**Crystals that contain vanadium: mean nearest-neighbour distance and density**

With MACE, the mean nearest-neighbour distance and density were computed at the MACE-MPA-0 level for 16 crystals that contain vanadium, which are collected in the following table. Unlike the other columns, the mean atomic mass is determined by the composition alone and does not come from the calculations.

| crystal | mean nearest-neighbour distance (Å) | mean atomic mass (u) | density (g/cm³) |
|---|---|---|---|
| VAlCo2 (P4/mmm) | 2.49 | 48.9 | 6.85 |
| ZrV2N3 (I4/mmm) | 2.01 | 39.2 | 6.36 |
| Nb2V4N3 (C2/m) | 2.02 | 48.0 | 6.82 |
| VSi4C5 (R3m) | 1.90 | 22.3 | 3.44 |
| Nb2VWC4 (Pmm2) | 2.19 | 58.6 | 9.03 |
| HfTi2VO8 (Pmmm) | 1.98 | 37.8 | 5.62 |
| HfVO4 (Pmc2_1) | 1.88 | 48.9 | 4.30 |
| VMoN2 (P6_3/mmc) | 2.10 | 43.7 | 7.72 |
| Li4VSbO6 (C2) | 2.06 | 24.7 | 4.23 |
| Ti3V3Si2Ge (P-62m) | 2.52 | 47.2 | 5.36 |
| ZrTiV2N4 (P2/m) | 2.10 | 37.1 | 6.34 |
| Hf2VIrO8 (Cmm2) | 2.00 | 60.7 | 8.55 |
| VP2 (P6/mmm) | 2.49 | 37.6 | 4.66 |
| ScVZn2 (P4/mmm) | 2.72 | 56.7 | 5.78 |
| HfTiV2Si4 (Pm) | 2.45 | 55.1 | 6.33 |
| NbV2Si6 (C222) | 2.50 | 40.4 | 5.03 |

The mean nearest-neighbour distance ranges from 1.88 Å for HfVO4 to 2.72 Å for ScVZn2. In this table, the mean nearest-neighbour distance does not follow the mean atomic mass in any clear way. Nb2V4N3 and Ti3V3Si2Ge have nearly the same mean atomic mass (48.0 u and 47.2 u), but clearly different values of the mean nearest-neighbour distance (2.02 Å and 2.52 Å).